Computed elastic constant C11 and Young's modulus across crystals that contain titanium

Below are 8 crystals that contain titanium with their elastic constant C11 and Young's modulus, each calculated in the unnamed code using PBEsol.

| crystal | structure | C11 (GPa) | Young's modulus (GPa) |
|---|---|---|---|
| TiCdCu2S4 | I-42m | 100.43 | 51.5 |
| TiCu | P4/mmm | 141.45 | 77.5 |
| TiAlCuPt | F-43m | 194.91 | 122.5 |
| Li2TiWO6 | P4/m | 251.50 | 258.2 |
| TiNiSi | P-62m | 306.18 | 267.3 |
| Ba2TiTaO6 | Fm-3m | 333.25 | 267.9 |
| Ti3Al3C5 | P6_3/mmc | 432.39 | 373.9 |
| TiMoCN | P4mm | 521.97 | 423.4 |

Here the Young's modulus follows the elastic constant C11 strictly: the two rankings agree for every crystal. The 3 crystals that contain copper have a mean Young's modulus of 83.8 GPa, the rest 318.1 GPa.